Calculated density, mean nearest-neighbour distance and Poisson's ratio of crystals that contain aluminium

Calculated values of the density, mean nearest-neighbour distance and Poisson's ratio are presented for 8 crystals that contain aluminium. The calculations were carried out with SevenNet 0.13.0 at the SevenNet-0 level.

| crystal | density (g/cm³) | mean nearest-neighbour distance (Å) | Poisson's ratio |
|---|---|---|---|
| MgAl3GaCdO8 (R3m) | 4.66 | 1.964 | 0.3333 |
| Al2PN (R3m) | 2.77 | 2.012 | 0.3161 |
| La3TiAl2O9 (P-3m1) | 6.37 | 2.067 | 0.3222 |
| AlAuSe2 (P6_3/mmc) | 6.60 | 2.477 | 0.3607 |
| AlGa2As3 (C222_1) | 4.57 | 2.481 | 0.2965 |
| Al2GaAg3Se6 (C2) | 4.99 | 2.501 | 0.3637 |
| AlCoCu (P3m1) | 6.71 | 2.507 | 0.3369 |
| AlGa2Sb3 (P3m1) | 4.88 | 2.692 | 0.3321 |

On the whole, the data show a positive tendency, with a higher Poisson's ratio mostly found alongside a higher density. Comparing La3TiAl2O9 with MgAl3GaCdO8 illustrates a departure from the trend. With a density of 6.37 g/cm³ against 4.66 g/cm³, La3TiAl2O9 might be expected to follow the pattern, yet its Poisson's ratio of 0.3222 is lower than the 0.3333 found for MgAl3GaCdO8. Across the table, the Poisson's ratio spans from 0.2965 in AlGa2As3 up to 0.3637 in Al2GaAg3Se6.

Whether all of these crystals can actually be prepared is not addressed by calculations of this type, and several exist only in theory.